We calculate the change in volume per atom, distance to the site's neighbours and density of states near the Fermi level of 16 point defects in crystals that contain tungsten with rev-vdW-DF2, using VASP 6.6.1, and collect the results in the table below.

| crystal | crystal structure | defect | change in volume (%) | mean distance to neighbours (Å) | DOS within 0.4 eV of the Fermi level (states/eV per atom) |
|---|---|---|---|---|---|
| NbW2MoSe8 | P-6m2 | 25% Bi | 3.29 | 2.9682 | 0.32 |
| NbWTe2Se2 | P3m1 | In-doped, cell of 24 atoms | 3.13 | 2.8410 | 0.69 |
| WAsI | Pm | 25% Nb | 2.99 | 2.8417 | 0.46 |
| TaW3Se8 | P-6m2 | Sb-doped, cell of 36 atoms | 2.77 | 2.7618 | 0.31 |
| NbWTe2S2 | P-6m2 | Ga-doped, cell of 24 atoms | 1.39 | 2.8261 | 0.47 |
| TaWMo2Se8 | P-6m2 | Hf-doped, cell of 36 atoms | 1.16 | 2.6396 | 0.37 |
| HfWSe2S2 | P3m1 | Sb-doped, cell of 24 atoms | 1.06 | 2.7228 | 0.21 |
| NbW2SnS8 | P-6m2 | Se-doped, cell of 36 atoms | 0.65 | 2.6032 | 0.25 |
| ZrWTe2Se2 | P3m1 | Sb-doped, cell of 24 atoms | 0.50 | 2.9717 | 0.39 |
| ZrWTeSe3 | P-3m1 | 25% In | 0.15 | 2.7465 | 0.30 |
| NbWSe2S2 | P3m1 | Mo-doped, cell of 24 atoms | -0.03 | 2.4963 | 0.39 |
| TaWTe4 | P-6m2 | Ga-doped, cell of 24 atoms | -0.38 | 2.8188 | 0.64 |
| Ti2WMoTe8 | P3m1 | Cl-doped, cell of 36 atoms | -0.58 | 2.5232 | 0.46 |
| VWSe2S2 | P3m1 | P-doped, cell of 24 atoms | -0.64 | 2.4206 | 0.44 |
| NbW3Se6S2 | P3m1 | Br-doped, cell of 36 atoms | -0.75 | 2.6365 | 0.30 |
| WMoTe4 | Pmn2_1 | 12.5% As | -3.92 | 2.6625 | 0.36 |

Comparing the distance to the site's neighbours with the density of states near the Fermi level, we see no consistent pattern. The density of states near the Fermi level spans from 0.21 states/eV per atom for Sb-doped HfWSe2S2 to 0.69 states/eV per atom for In-doped NbWTe2Se2. In-doped NbWTe2Se2 and Ga-doped NbWTe2S2 have nearly the same distance to the site's neighbours (2.8410 Å and 2.8261 Å), but clearly different values of the density of states near the Fermi level (0.69 states/eV per atom and 0.47 states/eV per atom). The 7 crystals that contain tellurium have a mean density of states near the Fermi level of 0.47 states/eV per atom, and the others have one of 0.34 states/eV per atom.